## Density of states near the Fermi level, distance to the site's neighbours and change in volume per atom in a set of point defects in crystals that contain indium

The density of states near the Fermi level, distance to the site's neighbours and change in volume per atom shown here for 8 point defects in crystals that contain indium were obtained by calculation, with r2SCAN as the method and VASP 6.6.1 as the program.

| crystal | crystal structure | defect | DOS within 0.4 eV of the Fermi level (states/eV per atom) | mean distance to neighbours (Å) | change in volume (%) |
|---|---|---|---|---|---|
| In7Pt3 | Im-3m | 3.57% Ga | 0.26 | 2.8412 | −0.879 |
| In | hcp | 2.78% Cd | 0.46 | 3.3177 | −0.773 |
| Na3InO2 | Pmmm | Zn-doped, cell of 24 atoms | 0.18 | 1.7684 | −0.482 |
| InAgSe2 | R-3m | Cd-doped, cell of 28 atoms | 0.35 | 2.8419 | −0.438 |
| InAu2Sb | Pmmn | 12.5% Pb | 0.36 | 2.9816 | 0.935 |
| Ga2InBi2Sb | P3m1 | Ge-doped, cell of 24 atoms | 0.13 | 2.8106 | 0.970 |
| InPd5P | P4/mmm | 25% As | 0.21 | 2.4836 | 1.074 |
| GaInTe2 | P4/mmm | 25% Pb | 0.40 | 3.1265 | 2.321 |

The largest change in volume per atom in the table belongs to GaInTe2 with 25% Pb, at 2.321 %, and the smallest to In7Pt3 with 3.57% Ga, at −0.879 %. Between the change in volume per atom and the density of states near the Fermi level there is no clear relation in this table.